### Static permittivity and formation energy of crystals of space group I4_1/amd from calculation

For 14 crystals of space group I4_1/amd, the following table gives the static permittivity and formation energy. These values come from calculations with r2SCAN+D3(BJ), carried out in the unnamed plane-wave code.

```
crystal  static relative permittivity  formation energy (eV/atom)
HfSiO4                           11.5                     -3.4881
BSbO4                            11.7                     -1.8409
ZrSiO4                           12.2                     -3.4609
ThSiO4                           12.3                     -3.6591
HfGeO4                           13.4                     -2.8414
ThGeO4                           13.4                     -3.0447
HfSiS4                           13.6                     -1.2541
TaBO4                            14.2                     -2.9552
ZrGeO4                           14.4                     -2.8153
ZrO2                             14.9                     -3.7128
HfSiSe4                          16.4                     -0.8507
NbBO4                            16.5                     -2.8212
PaYO4                            21.6                     -4.0651
TiO2                             44.7                     -3.3425
```

Of all the crystals in the table, TiO2 has the highest static permittivity, at 44.7, whereas HfSiO4 has the lowest static permittivity, at 11.5. Comparing the formation energy with the static permittivity across the table, we find no consistent pattern connecting them.